Here we look at 8 crystals that contain zinc. Their volume per atom and band gap, as listed below, are results of calculations with PBE, performed in the unnamed plane-wave code.

\begin{tabular}{lrrr}
\hline
crystal & structure & volume per atom (Å³) & band gap (eV) \\
\hline
Cs2ZnH4 & Pnma & 22.06 & 3.85 \\
Zn3BeSe4 & Pmm2 & 21.86 & 1.65 \\
ZnBe2Te2O & P6/mmm & 33.27 & 0.27 \\
ZnSnO2 & P4/mmm & 14.25 & 0.03 \\
Zn2CdSe3 & P6mm & 25.09 & 0.00 \\
ZnCd3O4 & I4/mmm & 12.78 & 0.00 \\
YZnC2N2 & C2/m & 16.87 & 0.00 \\
K2YZnC6N6 & Fm-3m & 23.62 & 0.00 \\
\hline
\end{tabular}

In this table, band gap and volume per atom show no clear relation to each other.